**Density, elastic constant C44 and bulk modulus across crystals of two elements**

The table lists the density, elastic constant C44 and bulk modulus of 13 crystals of two elements, calculated with PET-OMat-S+D3(BJ) in UPET.

```
crystal              density (g/cm³)  C44 (GPa)  bulk modulus (GPa)
BN (zinc blende)                3.52        428               378.3
CO2 (P4_12_12)                  3.18        197               131.5
Gd2O3 (P-3m1)                   8.53         74               137.5
AlP (zinc blende)               2.38         62                87.9
GaP (R-3m)                      4.11         41                74.3
InF3 (R-3c)                     4.75         37                24.5
CaH2 (fluorite)                 1.82         37                51.3
BaO (rock salt)                 5.89         35                79.4
Ga2S3 (P-3m1)                   4.18         20                54.1
Na2S (antifluorite)             1.94         18                34.5
BaSe (rock salt)                4.98         14                38.4
CdTe (wurtzite)                 5.74         10                40.6
SiS2 (CdI2 type)                2.84         10                51.2
```

The highest bulk modulus in the table belongs to BN (378.3 GPa), the lowest to InF3 (24.5 GPa). Crystals with a higher bulk modulus tend to have a higher elastic constant C44 as well.

Compare SiS2 and InF3: SiS2 has the higher bulk modulus, 51.2 GPa against 24.5 GPa, yet its elastic constant C44 of 10 GPa is lower than the 37 GPa found for InF3. Another exception is CdTe. Compared with Na2S, it has a higher bulk modulus, 40.6 GPa against 34.5 GPa, yet an elastic constant C44 that is lower, 10 GPa against 18 GPa.